Crystals with the cubic Laves structure: lattice parameter a and density of states near the Fermi level

Listed are 11 crystals with the cubic Laves structure together with their lattice parameter a and density of states near the Fermi level. The numbers come from calculations with PBEsol, run in GPAW.

```
crystal,a (Å),DOS within 0.2 eV of the Fermi level (states/eV per atom)
NaAg2,7.848,0.3
ScIr2,7.320,0.6
YFe2,7.139,0.9
HfHg2,7.945,1.1
TaRu2,7.129,1.2
ZrCo2,6.809,1.2
MgRu2,7.201,1.3
HfCo2,6.788,1.3
TiCo2,6.563,1.4
NbCo2,6.651,1.6
Co2Mo,6.546,1.7
```

- Crystals with a higher density of states near the Fermi level tend to have a smaller lattice parameter a, though the trend has exceptions.
- Compare HfHg2 with ScIr2. The density of states near the Fermi level is 1.1 states/eV per atom for HfHg2 and 0.6 states/eV per atom for ScIr2, so HfHg2 has the higher density of states near the Fermi level. Even so, its lattice parameter a is larger: 7.945 Å against 7.320 Å.
- The 5 crystals that contain cobalt have a mean lattice parameter a of 6.671 Å. The others average 7.430 Å.